## Calculated density, volume per atom and lattice parameter c for crystals of space group P6_222

The density, volume per atom and lattice parameter c given here for 8 crystals of space group P6_222 were obtained by calculation, using CHGNet 0.3.0 as implemented in the chgnet package. The mean atomic mass in the table is not a result of the calculations. It follows directly from the chemical formula.

| crystal | density (g/cm³) | volume per atom (Å³) | c (Å) | mean atomic mass (u) |
|---|---|---|---|---|
| NbPb2 | 11.7 | 23.98 | 7.94 | 169.1 |
| ZnF2 | 2.6 | 22.36 | 6.48 | 34.5 |
| TiO2 | 2.2 | 20.24 | 6.34 | 26.6 |
| GeO2 | 3.4 | 16.82 | 5.88 | 34.9 |
| NbGe2 | 8.0 | 16.54 | 6.87 | 79.4 |
| TaGe2 | 11.0 | 16.40 | 6.79 | 108.7 |
| NbSi2 | 5.6 | 14.76 | 6.58 | 49.7 |
| TaSi2 | 8.9 | 14.67 | 6.59 | 79.0 |

There is no clear connection between the volume per atom and the density among these crystals. Mean atomic mass divided by volume per atom gives the density. Expressed in u and Å³, this quotient is multiplied by 1.6605 to give g/cm³. NbPb2 has the largest volume per atom in this set, 23.98 Å³, while TaSi2 has the smallest, 14.67 Å³.